The density of states near the Fermi level, layer spacing and interlayer binding energy given below for 7 sheets that contain niobium were obtained from PBE+D3(BJ) calculations performed with VASP 6.6.1.

| crystal | form | DOS within 0.2 eV of the Fermi level (states/eV per atom) | layer spacing (Å) | binding energy of the two layers (J/m²) |
|---|---|---|---|---|
| NbSO | turned 180°, O over a hollow | 1.2 | 5.48 | 0.4516 |
| NbBrN | turned 180°, Br over N | 1.2 | 5.89 | 0.4084 |
| NbTeSe | parallel, Se over Te | 1.0 | 7.07 | 0.3999 |
| NbSe2 | turned 180°, Se over Se | 0.9 | 6.75 | 0.3954 |
| NbSeS | parallel, Se over S | 0.9 | 6.57 | 0.3880 |
| NbIN | parallel, I over I | 0.6 | 12.10 | 0.3855 |
| NbS2 | parallel, S over S | 0.8 | 6.36 | 0.3803 |

As a rule, though not in every case, the interlayer binding energy is higher for crystals whose density of states near the Fermi level is higher. The trend does not hold for NbS2 and NbIN. The density of states near the Fermi level is higher for NbS2 (0.8 states/eV per atom) than for NbIN (0.6 states/eV per atom), but the interlayer binding energy of NbS2, 0.3803 J/m², is lower than the 0.3855 J/m² of NbIN. The values of interlayer binding energy span the interval between 0.3803 J/m², for NbS2, and 0.4516 J/m², for NbSO.